Calculations with r2SCAN in the unnamed plane-wave code gave the maximum atomic spin moment, change in volume per atom and distance to the site's neighbours shown here. The set covers 11 point defects in crystals that contain zinc.

| crystal | crystal structure | defect | max. spin moment of an atom (μB) | change in volume (%) | mean distance to neighbours (Å) |
|---|---|---|---|---|---|
| ZnAl2Se4 | I-4 | 10% Ge | 0.2 | 1.0 | 2.545 |
| ZnGa2S4 | P-42m | As-doped, cell of 28 atoms | 0.4 | 1.5 | 2.410 |
| Cu2ZnSnSe4 | I-4 | Ni-doped, cell of 40 atoms | 1.3 | -2.2 | 2.355 |
| Zn2PN3 | Cmc2_1 | Se-doped, cell of 36 atoms | 0.1 | 4.7 | 2.319 |
| ZnS | P6_3mc | Ni-doped, cell of 32 atoms | 1.4 | -0.7 | 2.278 |
| ZnGeN2 | Pna2_1 | Si-doped, cell of 32 atoms | 0.2 | 4.6 | 2.255 |
| Mg2Zn3O5 | R-3m | Ag-doped, cell of 40 atoms | 0.4 | 1.8 | 2.251 |
| Zn3TeO6 | R3 | 8.33% Fe | 3.5 | 0.5 | 2.097 |
| Mg2ZnO3 | P-3m1 | 16.7% N | 0.5 | 0.6 | 2.088 |
| TiZnO3 | R-3 | Sb-doped, cell of 40 atoms | 0.2 | 1.5 | 2.007 |
| MgZnO2 | Cm | Cu-doped, cell of 32 atoms | 0.7 | -0.2 | 1.985 |

The distance to the site's neighbours is largest for ZnAl2Se4 with 10% Ge and smallest for Cu-doped MgZnO2. The two values are 2.545 Å and 1.985 Å. No clear trend links the distance to the site's neighbours to the maximum atomic spin moment here.